**The surface energy and ionisation energy of films that contain germanium from calculation**

The table lists the surface energy and ionisation energy of 8 films that contain germanium, calculated with PBE in Quantum ESPRESSO.

| crystal | crystal structure | film | surface energy (J/m²) | ionisation energy (eV) |
|---|---|---|---|---|
| ZnGeN2(010) | Pna2_1 | 6.5 Å | 1.530 | 5.951 |
| Ag2GeS3(010) | Cmc2_1 | 7.0 Å | 0.180 | 5.751 |
| GeSe2(100) | Fdd2 | 9.8 Å | 0.247 | 5.454 |
| BeGeAsP(11-20) | R3m | 9.5 Å | 0.762 | 5.033 |
| GePb3C2(11-20) | P3m1 | 4.0 Å | 0.478 | 4.635 |
| Ge2BiSbTe5(010) | Cm | 9.3 Å | 0.172 | 4.633 |
| Sc2GeTe3Se(010) | Imm2 | 8.8 Å | 0.298 | 4.629 |
| Si2Ge2SnC(010) | Cm | 7.4 Å | 0.657 | 4.579 |

Between the ionisation energy and the surface energy of these crystals there is no clear connection. The lowest ionisation energy, 4.579 eV, belongs to Si2Ge2SnC(010), and the highest, 5.951 eV, to ZnGeN2(010).